This report covers 8 oxygen vacancies. Their maximum atomic spin moment, maximum shift of a host atom, defect formation energy and outward shift of the neighbours were obtained from rev-vdW-DF2 calculations carried out in VASP and are given in the following table.

| crystal | crystal structure | defect | max. spin moment of an atom (μB) | max. shift of a host atom (Å) | defect formation energy (eV) | mean outward shift of neighbours (Å) |
|---|---|---|---|---|---|---|
| NiPO3 | C2/m | O vacancy (site 2 of 2), cell of 29 atoms | 1.55 | 1.3 | 2.106 | 0.139 |
| MnH2O2 | C2/m | O vacancy, cell of 29 atoms | 4.47 | 1.1 | 3.521 | −1.085 |
| NiH2O2 | P-3m1 | O vacancy, cell of 44 atoms | 1.60 | 1.1 | 3.336 | −1.054 |
| AlCoBi2O6 | Pmm2 | O vacancy (next to 1 Al), cell of 29 atoms | 2.67 | 0.9 | 3.627 | 0.864 |
| AgNO2 | Imm2 | O vacancy, cell of 31 atoms | 0.65 | 0.7 | 2.501 | −0.391 |
| NiSnCl2O2 | Pmm2 | O vacancy (site 2 of 2), cell of 23 atoms | 1.50 | 0.2 | 3.494 | −0.005 |
| CrBrO | Pmmn | O vacancy, cell of 23 atoms | 2.86 | 0.1 | 4.936 | −0.005 |
| CrClO | Pmmn | O vacancy, cell of 23 atoms | 2.85 | 0.1 | 4.984 | −0.012 |

The values of maximum atomic spin moment are bounded by those of the O vacancy in MnH2O2 and the O vacancy in AgNO2, at 4.47 μB and 0.65 μB respectively. A higher defect formation energy is, for the most part, accompanied by a larger maximum atomic spin moment. One departure from the trend concerns the O vacancy in CrClO and the O vacancy in MnH2O2. With a defect formation energy of 4.984 eV, the O vacancy in CrClO lies above the O vacancy in MnH2O2 at 3.521 eV, but its maximum atomic spin moment, 2.85 μB, is smaller than that of the O vacancy in MnH2O2, 4.47 μB. The energies listed are for neutral defects, the atoms being exchanged with the pure elements.